Listed below are the maximum gap near the Fermi level and defect formation energy of 8 arsenic vacancies, as calculated in GPAW with PBE.

```
crystal,crystal structure,defect,max. gap near the Fermi level (eV),defect formation energy (eV)
ScAlGa4As6,Cm,"As vacancy (site 4 of 6), cell of 35 atoms",0.259,2.36
Al2SbAs,P-4m2,"As vacancy, cell of 31 atoms",0.344,3.94
AlGa5As6,C222,"As vacancy (next to 4 Ga), cell of 23 atoms",0.392,3.00
Cu6Hg3As4S12,R3,"As vacancy (site 2 of 2), cell of 24 atoms",0.509,1.51
Al7As3P4,R3m,"As vacancy (site 2 of 3), cell of 41 atoms",0.570,3.72
Ba2As2Se5,P2_1,"As vacancy (site 4 of 4), cell of 35 atoms",0.657,1.37
AlAs,wurtzite,"As vacancy, cell of 35 atoms",0.726,3.81
SrMg2As2,P-3m1,"As vacancy, −3% biaxial strain in the (0001) plane, cell of 29 atoms",1.185,3.54
```

Of the crystals in the table, the As vacancy in Al2SbAs has the highest defect formation energy (3.94 eV) and the As vacancy in Ba2As2Se5 the lowest (1.37 eV). The defect formation energy does not appear to follow the maximum gap near the Fermi level in any consistent way across this set of crystals. Energies are reported for neutral defects, the atoms being exchanged with the pure elements.